For this exercise we calculated the density and volume per atom of 8 crystals of space group Imm2 with LDA, using VASP 6.6.1, and collected the results in the table. The column with the mean atomic mass comes straight from the formula, not from the calculations.

```
crystal  mean atomic mass (u)  density (g/cm³)  volume per atom (Å³)
GaSb                    95.74             5.72                  27.8
InAs                    94.87             5.60                  28.1
BeTe                    68.31             5.27                  21.5
AlAs                    50.95             3.71                  22.8
ScAl3N4                 22.74             3.63                  10.4
BN                      12.41             3.57                   5.8
MgSe                    51.64             3.37                  25.4
MgS                     28.18             2.15                  21.8
```

No crystal in the table exceeds InAs in volume per atom (28.1 Å³), and none falls below BN (5.8 Å³). Compare the volume per atom with the mean atomic mass: where one is larger, the other is usually higher too. The tendency does not hold for AlAs and BeTe. The volume per atom of AlAs is larger, 22.8 Å³ against 21.5 Å³, but its mean atomic mass, 50.95 u, is lower than that of BeTe, 68.31 u. BeTe (21.5 Å³) and MgS (21.8 Å³) are close in volume per atom, yet they stand well apart in mean atomic mass, at 68.31 u and 28.18 u.